For 9 crystals that contain oxygen, the band gaps given below were obtained from G0W0@PBE calculations performed with VASP. The structures entering these calculations had been optimized with PBEsol. Only the mean atomic mass is taken directly from the formula rather than from the calculations.

```
crystal    structure  mean atomic mass (u)  band gap (eV)
VGaO4           Cmmm                  30.8          1.570
SnCO4             C2                  32.5          2.660
HfSnO4         P-4m2                  60.2          3.123
Ba2LaNbO6       C2/m                  60.2          4.498
GeO2        I4_1/amd                  34.9          4.561
Ga2SiGeO7         Cm                  32.0          5.125
ScNbO4          P2/c                  33.6          5.205
Li5SbO5         C2/m                  21.5          5.394
Zr3HfO8        P-4m2                  48.3          5.691
```

Among the crystals considered, Zr3HfO8 has the largest band gap (5.691 eV) and VGaO4 the smallest (1.570 eV). No clear relation between the mean atomic mass and the band gap is apparent in these data. For SnCO4 and Ga2SiGeO7, the mean atomic mass is almost equal (32.5 u and 32.0 u), but the band gap is 2.660 eV and 5.125 eV, respectively.